Computed minimum direct gaps for a set of crystals that contain phosphorus

The entries of the following table give the minimum direct gaps of 8 crystals that contain phosphorus, as computed with revTPSS in VASP 6.6.1. The crystal structures used here had been relaxed beforehand with PBEsol. The mean atomic mass listed in the table is obtained from the formula, not from the calculations.

```
crystal            mean atomic mass (u)  minimum direct gap (eV)
NaPTeSe (P3m1)                    65.13                      0.2
In3AsP2 (P3m1)                    80.22                      0.4
Ga4SbAs2P3 (Cm)                   64.34                      0.6
AlGa2SbP2 (I-4m2)                 58.36                      0.6
GaIn3AsP3 (Pmm2)                  72.75                      0.6
AlB2PN2 (P3m1)                    17.93                      1.2
Rb2AgPO4 (P2_1/m)                 46.72                      2.3
SiP2O7 (P6_3/m)                   20.20                      6.3
```

The minimum direct gap ranges from 0.2 eV for NaPTeSe to 6.3 eV for SiP2O7. The minimum direct gap and the mean atomic mass broadly move in opposite directions. Where the minimum direct gap is larger, the mean atomic mass is usually lower. A counterexample is provided by In3AsP2, whose minimum direct gap of 0.4 eV is larger than the 0.2 eV of NaPTeSe, while its mean atomic mass of 80.22 u is higher than that of NaPTeSe, which is 65.13 u.